# Table of ionisation energy and minimum direct gap for films with (11-20) faces

For 7 films with (11-20) faces, ionisation energy and minimum direct gap were computed at the LDA level with GPAW, as listed below. Structures were relaxed beforehand with HSE06.

| crystal | crystal structure | film | ionisation energy (eV) | minimum direct gap (eV) |
|---|---|---|---|---|
| SrGeTeO6(11-20) | P312 | 5.1 Å | 6.2 | 2.132 |
| RbGaSbH(11-20) | P3m1 | 10.9 Å | 4.2 | 1.638 |
| ZnAlSbTe(11-20) | R3m | 4.3 Å | 5.4 | 2.034 |
| Zn2BeTeSe2(11-20) | P3m1 | 9.9 Å | 5.8 | 1.742 |
| MgS(11-20) | wurtzite | 6.0 Å | 6.4 | 3.004 |
| AlBPN(11-20) | P3m1 | 4.7 Å | 5.5 | 1.483 |
| ZnAlPS(11-20) | R3m | 17.2 Å | 5.9 | 2.055 |

A higher ionisation energy tends to go with a larger minimum direct gap in this set. Counterexample: Zn2BeTeSe2(11-20), ionisation energy 5.8 eV, minimum direct gap 1.742 eV, against ZnAlSbTe(11-20), ionisation energy 5.4 eV, minimum direct gap 2.034 eV. The ionisation energy is higher for Zn2BeTeSe2(11-20), the minimum direct gap smaller. The minimum direct gap ranges from 1.483 eV for AlBPN(11-20) to 3.004 eV for MgS(11-20).